Here you will find 7 crystals of space group P2_1/c, each with its effective electron mass and minimum direct gap. None of these values are measured. They come from LAK calculations run in VASP. Before these calculations, all structures had been relaxed with r2SCAN.

```json
[
  {"crystal": "K2GeBr6", "electron mass (mₑ)": 0.542, "minimum direct gap (eV)": 1.6},
  {"crystal": "Zn2SiSnO6", "electron mass (mₑ)": 0.274, "minimum direct gap (eV)": 3.2},
  {"crystal": "LuYAl2O6", "electron mass (mₑ)": 0.429, "minimum direct gap (eV)": 3.7},
  {"crystal": "YScAl2O6", "electron mass (mₑ)": 0.616, "minimum direct gap (eV)": 4.1},
  {"crystal": "LaYAl2O6", "electron mass (mₑ)": 0.534, "minimum direct gap (eV)": 4.2},
  {"crystal": "HfZn2SiO6", "electron mass (mₑ)": 0.368, "minimum direct gap (eV)": 4.3},
  {"crystal": "NaHSeO4", "electron mass (mₑ)": 0.562, "minimum direct gap (eV)": 4.5}
]
```

The effective electron mass ranges from 0.274 mₑ for Zn2SiSnO6 to 0.616 mₑ for YScAl2O6. Sorting by minimum direct gap does not put the crystals in any recognisable order of effective electron mass.